**Crystals that contain lithium: elastic constant C11 and mean nearest-neighbour distance**

We calculated elastic constant C11 and mean nearest-neighbour distance for 7 crystals that contain lithium. The runs used PET-OMat-S in UPET. Results are in the table.

| crystal | C11 (GPa) | mean nearest-neighbour distance (Å) |
|---|---|---|
| LiAgOs2O6 (R32) | 289 | 2.004 |
| Li2NbSbO6 (R-3) | 261 | 1.987 |
| Li2NbBiO6 (R-3) | 212 | 1.985 |
| Li4In2CoCu (R3m) | 94 | 2.672 |
| CaLiP (P-62m) | 89 | 2.763 |
| CaLi3MnP3 (R-3) | 76 | 2.381 |
| SrLi4Se2I2 (P4/mmm) | 44 | 2.718 |

Crystals with a larger mean nearest-neighbour distance mostly have a lower elastic constant C11. Compare LiAgOs2O6 and Li2NbBiO6. Mean nearest-neighbour distance: 2.004 Å and 1.985 Å. Elastic constant C11: 289 GPa and 212 GPa. So LiAgOs2O6 has the larger mean nearest-neighbour distance but the higher elastic constant C11. The mean nearest-neighbour distance ranges from 1.985 Å for Li2NbBiO6 to 2.763 Å for CaLiP. Some of these crystals exist only on paper. Calculations like these do not show which ones can be made.